Change in volume per atom and distance to the site's neighbours across a set of point defects in crystals that contain indium

For this exercise we calculated the change in volume per atom and distance to the site's neighbours of 10 point defects in crystals that contain indium with PET-OMAD-S, using UPET 0.3.1, and collected the results in the table.

```
crystal    crystal structure                                             defect  change in volume (%)  mean distance to neighbours (Å)
Al3InC3                P-6m2                         Tl-doped, cell of 28 atoms                   0.3                             2.14
Sc3InN4                 P2/c                                           16.7% Ca                   3.5                             2.34
Ga4InP5                  R3m                                           8.33% Zn                  -0.2                             2.36
AlInAsP                  R3m                                           12.5% Sn                   0.1                             2.60
Ga3InSb4                Amm2                                           6.25% Sn                   0.1                             2.67
AlGaInSb3                 Cm                         Se-doped, cell of 36 atoms                  -0.8                             2.68
Ga2InSb3                P3m1                         Sn-doped, cell of 24 atoms                   0.2                             2.80
Sc9ZrIn2              P4/mmm                                           5.56% Hf                  -0.5                             3.13
InBi                  P4/nmm  12.5% Sn, +0.5% biaxial strain in the (001) plane                  -1.3                             3.17
InTl                    R-3m                                           6.25% Cd                  -0.8                             3.32
```

Compare the change in volume per atom with the distance to the site's neighbours: where the first is larger, the second is usually smaller. Compare Sn-doped Ga2InSb3 with Ga4InP5 with 8.33% Zn. Although Sn-doped Ga2InSb3 has the larger change in volume per atom of the two (0.2 % against -0.2 %), its distance to the site's neighbours of 2.80 Å is larger than the 2.36 Å of Ga4InP5 with 8.33% Zn. Split the table into the 3 crystals that contain aluminium and the rest. The mean distance to the site's neighbours is 2.47 Å in the first group and 2.83 Å in the second.